# Calculated minimum direct gap and effective hole mass of crystals of space group C2/m

Table 1 lists the minimum direct gap and effective hole mass of 14 crystals of space group C2/m. I calculated all values with mBJ in VASP. All calculations start from structures that I relaxed previously with PBEsol.

| crystal | minimum direct gap (eV) | hole mass (mₑ) |
|---|---|---|
| LiAg7O4 | 0.95 | 0.7 |
| Y6ScAlN8 | 1.41 | 0.5 |
| Li2ScBiS4 | 2.23 | 0.7 |
| AlGaAg2O4 | 2.53 | 1.3 |
| KTlO | 2.73 | 1.6 |
| SiSn3O8 | 2.83 | 1.9 |
| TiGe3O8 | 3.34 | 1.7 |
| ZrGe3O8 | 3.71 | 1.8 |
| Zr3SiO8 | 3.72 | 3.1 |
| HfGe3O8 | 3.81 | 1.8 |
| ScAl6GaN8 | 3.94 | 0.6 |
| Y5ScTa2O14 | 4.52 | 2.7 |
| LaY5Ta2O14 | 4.68 | 2.2 |
| Al2O3 | 6.69 | 4.0 |

At 6.69 eV, the minimum direct gap of Al2O3 is the largest in the table. The smallest minimum direct gap, 0.95 eV, belongs to LiAg7O4. I observe a general tendency for the minimum direct gap to be larger in crystals whose effective hole mass is larger, with some exceptions. This does not hold for SiSn3O8 and ScAl6GaN8. Although SiSn3O8 has the larger effective hole mass (1.9 mₑ against 0.6 mₑ), its minimum direct gap (2.83 eV) is smaller than that of ScAl6GaN8 (3.94 eV). Along TiGe3O8 3.34 eV, ZrGe3O8 3.71 eV, HfGe3O8 3.81 eV, where one element descends its group, each step brings a rise in the minimum direct gap.